Calculated minimum direct gaps of crystals that contain chlorine

Using PySCF, we computed the minimum direct gaps of 10 crystals that contain chlorine at the HSE06 level. The results are listed in the table. The geometries underlying these results were relaxed with r2SCAN in a preceding step. The mean atomic mass is included for reference and is fixed by the formula, independent of the calculations.

| crystal | mean atomic mass (u) | minimum direct gap (eV) |
|---|---|---|
| SrCl2 (Pnnm) | 52.84 | 6.59 |
| CaCl2 (Pnnm) | 36.99 | 6.88 |
| K2PdCl4 (P4/mmm) | 46.63 | 2.85 |
| LiCl (rock salt) | 21.20 | 7.74 |
| LaCl3 (P6_3/m) | 61.31 | 5.71 |
| KClO3 (R3m) | 24.51 | 6.69 |
| CsClO3 (R3m) | 43.27 | 7.00 |
| RbClO3 (R3m) | 33.78 | 6.85 |
| RbCl (rock salt) | 60.46 | 6.18 |
| KCl (rock salt) | 37.27 | 6.46 |

With a minimum direct gap of 7.74 eV, LiCl stands at the upper end of the range, while K2PdCl4, at 2.85 eV, marks the lower end. In general, the minimum direct gap decreases as the mean atomic mass increases, so that a higher mean atomic mass mostly goes with a smaller minimum direct gap. For CsClO3 and KClO3 the trend is reversed: CsClO3 has the higher mean atomic mass of the two (43.27 u against 24.51 u), while its minimum direct gap is larger (7.00 eV against 6.69 eV).